Calculated volume per atom and net spin moment per atom of crystals that contain iron

For 9 crystals that contain iron, the table shows volume per atom and net spin moment per atom. These are results of PBE calculations run in Quantum ESPRESSO.

```
crystal                   volume per atom (Å³)  net moment per atom (μB)
FeMo3 (R-3m)                              14.8                      0.00
FeCuP (P-62m)                             12.0                      0.65
KFeF3 (cubic perovskite)                  14.4                      0.00
Fe13Co3 (P4/mmm)                          11.6                      2.35
FeNi3 (Fm-3m)                             11.2                      1.12
AlFeBi2O6 (R3)                            12.3                      0.50
MnFe3CoNi3 (P-4m2)                        11.5                      1.77
FeCo3Ni4 (P2/m)                           11.0                      1.29
Fe3CoN (R3m)                              10.9                      1.43
```

The smallest volume per atom is that of Fe3CoN, 10.9 Å³. The largest is that of FeMo3, 14.8 Å³. As a rule, though with exceptions, a crystal with a larger volume per atom here has a smaller net spin moment per atom. Fe13Co3 goes against this. Its volume per atom is larger than that of FeCo3Ni4 (11.6 Å³ against 11.0 Å³), yet its net spin moment per atom is larger (2.35 μB against 1.29 μB). Mean volume per atom: 11.2 Å³ for the 4 crystals that contain cobalt, 12.9 Å³ for the rest.